Computed formation energy and mean nearest-neighbour distance across crystals that contain aluminium

The following values of formation energy and mean nearest-neighbour distance were calculated for 16 crystals that contain aluminium with r2SCAN, using the unnamed plane-wave code.

\begin{tabular}{lrr}
\hline
crystal & formation energy (eV/atom) & mean nearest-neighbour distance (Å) \\
\hline
Ba2Al3FeO8 (P3) & -3.0030 & 1.9126 \\
BaMg3Nb2Al2O12 (I4mm) & -2.8473 & 1.9277 \\
Zr3Al2MoN2 (P3m1) & -0.9458 & 2.3791 \\
Hf5Al2C3 (R-3m) & -0.8804 & 2.4050 \\
Al3Ni2Rh (P-3m1) & -0.7986 & 2.5050 \\
AlGa7Pt4 (P-43m) & -0.6805 & 2.5595 \\
Al2In3P5 (Imm2) & -0.5173 & 2.4256 \\
AlGa3InP5 (R3m) & -0.5160 & 2.3757 \\
ScZr3Al12 (P4mm) & -0.5116 & 2.8355 \\
TaNbAl6 (Amm2) & -0.4302 & 2.7083 \\
AlGa3SbP3 (Pmm2) & -0.4276 & 2.4136 \\
YAl4 (Imma) & -0.3729 & 2.7750 \\
AlGa3Sb3P (R3m) & -0.2726 & 2.5126 \\
AlFe (CsCl type) & -0.1097 & 2.4683 \\
TiAl5 (P-3m1) & -0.0828 & 2.7999 \\
Al4Cu (I4/mmm) & -0.0726 & 2.6806 \\
\hline
\end{tabular}

Crystals with a higher formation energy tend to have a larger mean nearest-neighbour distance. AlGa3SbP3 and AlGa7Pt4 run against this tendency: AlGa3SbP3 has the higher formation energy (-0.4276 eV/atom against -0.6805 eV/atom), yet its mean nearest-neighbour distance is smaller (2.4136 Å against 2.5595 Å). At -0.0726 eV/atom, the formation energy of Al4Cu is the highest in the set. That of Ba2Al3FeO8, -3.0030 eV/atom, is the lowest.

The results do not indicate which of these crystals can actually be made. Some of them have so far only been proposed on paper.